### Results for silver-doped crystals: distance to the site's neighbours, change in volume per atom and substitution energy

The unnamed code was used to calculate distance to the site's neighbours, change in volume per atom and substitution energy at the HSE06 level for 7 silver-doped crystals, and the table reports the values obtained.

```
crystal  crystal structure                      defect  mean distance to neighbours (Å)  change in volume (%)  substitution energy (eV)
Al2O3                 R-3c  Ag-doped, cell of 70 atoms                           2.0873                   1.5                      10.4
CuSn             NiAs type  Ag-doped, cell of 32 atoms                           2.7702                   1.5                       0.3
InCuTe2              I-42d  Ag-doped, cell of 32 atoms                           2.7710                   1.4                       0.1
Ru2B3             P6_3/mmc  Ag-doped, cell of 40 atoms                           2.2700                   1.3                       4.9
Mg4Pd3                 R-3  Ag-doped, cell of 28 atoms                           3.0033                   1.1                       1.3
HfN              rock salt  Ag-doped, cell of 54 atoms                           2.3948                   0.6                       4.4
MgHgS2                  Cm  Ag-doped, cell of 32 atoms                           2.5177                   0.2                       4.2
```

In this set of crystals, distance to the site's neighbours shows no clear dependence on change in volume per atom.

Conditions: neutral defects. Reference for exchanged atoms: the pure elements.